# Densities across crystals that contain sulfur

This table covers 15 crystals that contain sulfur. Their densities were calculated in the unnamed plane-wave code at the r2SCAN level. The mean atomic mass is not a calculated result but follows from the formula.

| crystal | density (g/cm³) | mean atomic mass (u) |
|---|---|---|
| KScS2 (P4/mmm) | 2.8 | 37.0 |
| MgS (P6_3/mmc) | 2.2 | 28.2 |
| GeS2 (P4_2/nmc) | 3.3 | 45.6 |
| WS2 (Pn-3m) | 6.1 | 82.7 |
| ZnS2 (Pa-3) | 4.1 | 43.2 |
| EuS (rock salt) | 6.0 | 92.0 |
| Ca3S (Cu3Au type) | 2.1 | 38.1 |
| CaPb3S4 (Pm-3m) | 6.3 | 98.7 |
| HgS3 (P4/mmm) | 6.7 | 74.2 |
| ZnS (P1) | 4.1 | 48.7 |
| MnS (wurtzite) | 3.2 | 43.5 |
| Zn3SO2 (I-4m2) | 5.1 | 43.4 |
| Be4Te3S (P-43m) | 4.6 | 56.4 |
| PbS (NiAs type) | 7.4 | 119.6 |
| LaAgS2 (R-3m) | 5.5 | 77.7 |

Looking across the table, density and mean atomic mass mostly move together, a higher density usually meaning a higher mean atomic mass. Despite a density of 6.7 g/cm³, higher than the 6.0 g/cm³ of EuS, HgS3 has a mean atomic mass of 74.2 u, which is lower than the 92.0 u of EuS. The volume per atom of EuS, 25.326 Å³, exceeds that of HgS3, 18.419 Å³. This is why EuS is the less dense crystal, even with heavier atoms. Likewise, the mean atomic mass of Zn3SO2 is lower than that of ZnS (43.4 u against 48.7 u), even though Zn3SO2 has the higher density, 5.1 g/cm³ compared with 4.1 g/cm³. ZnS is the less dense of the two even though its atoms are heavier. The reason is that they take up more room, 19.596 Å³ per atom against 13.993 Å³ for Zn3SO2. In this set, the density is highest for PbS (7.4 g/cm³) and lowest for Ca3S (2.1 g/cm³).